These 8 crystals that contain scandium are listed with their minimum direct gap, effective hole mass and formation energy, which we calculated with PBE+D3(BJ) in VASP. The mean atomic mass is not a calculated result. It follows directly from the formula.

```
crystal           minimum direct gap (eV)  hole mass (mₑ)  formation energy (eV/atom)  mean atomic mass (u)
ScBi2SbSe6 (R3m)                     0.43             0.3                     -0.6719                105.85
ScHS2 (Cmc2_1)                       1.64             0.5                     -1.3275                 27.52
ScAuI4 (C2/m)                        0.37             0.6                     -1.0178                124.92
Sc2I3Br3 (R3)                        2.33             0.7                     -1.7697                 88.79
Sc2Br3Cl3 (R3)                       3.26             1.1                     -2.1024                 54.50
YScCl6 (R3)                          4.08             1.4                     -2.3272                 43.32
ScCuBr4 (C2/m)                       0.35             1.4                     -1.3669                 71.35
LuScCl6 (R3)                         4.05             1.4                     -2.3209                 54.08
```

The largest minimum direct gap belongs to YScCl6, at 4.08 eV, and the smallest minimum direct gap to ScCuBr4, at 0.35 eV. On the whole, the crystals with a larger minimum direct gap are the ones with a lower formation energy. The trend fails for ScBi2SbSe6 and ScCuBr4. ScBi2SbSe6 leads in minimum direct gap, 0.43 eV to 0.35 eV, and yet its formation energy of -0.6719 eV/atom is higher than the -1.3669 eV/atom of ScCuBr4. The 3 crystals that contain chlorine have a mean minimum direct gap of 3.80 eV. For the others it is 1.02 eV.